Calculated outward shift of the neighbours, maximum shift of a host atom and defect formation energy of point defects in crystals that contain indium

I calculated the outward shift of the neighbours, maximum shift of a host atom and defect formation energy of 9 point defects in crystals that contain indium with MACE-MPA-0+D3(BJ), using MACE 0.3.16, and the values are collected below.

| crystal | crystal structure | defect | mean outward shift of neighbours (Å) | max. shift of a host atom (Å) | defect formation energy (eV) |
|---|---|---|---|---|---|
| InSb | zinc blende | In vacancy, cell of 31 atoms | -0.5 | 0.50 | 1.01 |
| AlInAsP | R3m | As-on-In antisite, cell of 28 atoms | -0.1 | 0.11 | 1.11 |
| InP | wurtzite | P-on-In antisite, cell of 36 atoms | -0.3 | 0.29 | 1.12 |
| InAs | zinc blende | In vacancy, cell of 31 atoms | -0.3 | 0.33 | 1.50 |
| GaIn4As5 | R3m | As vacancy (site 1 of 5), cell of 29 atoms | -0.5 | 0.61 | 1.68 |
| Al2InP3 | Imm2 | P vacancy (next to 3 Al and 1 In), cell of 29 atoms | -0.3 | 0.76 | 3.08 |
| Al4In4Sb5As3 | R3m | As vacancy (site 2 of 3), cell of 47 atoms | -0.2 | 0.85 | 3.21 |
| Al3InN4 | P-43m | N vacancy, cell of 31 atoms | 0.0 | 0.40 | 3.56 |
| In2O3 | R3m | O vacancy (site 2 of 3), cell of 34 atoms | -0.1 | 0.81 | 3.61 |

Of all entries, the As vacancy in Al4In4Sb5As3 shows the largest maximum shift of a host atom, at 0.85 Å, while the smallest maximum shift of a host atom belongs to the As-on-In antisite in AlInAsP, at 0.11 Å. As a tendency, I see a larger maximum shift of a host atom in the crystals whose defect formation energy is higher. Compared with the In vacancy in InSb, the P-on-In antisite in InP has a higher defect formation energy (1.12 eV against 1.01 eV) and still a maximum shift of a host atom that is smaller (0.29 Å against 0.50 Å). The N vacancy in Al3InN4 and the As vacancy in GaIn4As5 are a further exception: the N vacancy in Al3InN4 has the higher defect formation energy (3.56 eV against 1.68 eV), yet its maximum shift of a host atom is smaller than that of the As vacancy in GaIn4As5 (0.40 Å against 0.61 Å). For the N vacancy in Al3InN4 the defect formation energy is 3.56 eV and the maximum shift of a host atom 0.40 Å. For the O vacancy in In2O3 the defect formation energy is similar at 3.61 eV, but the maximum shift of a host atom is clearly different at 0.81 Å. I treat the defects as neutral and give their energies for exchange of atoms with the pure elements.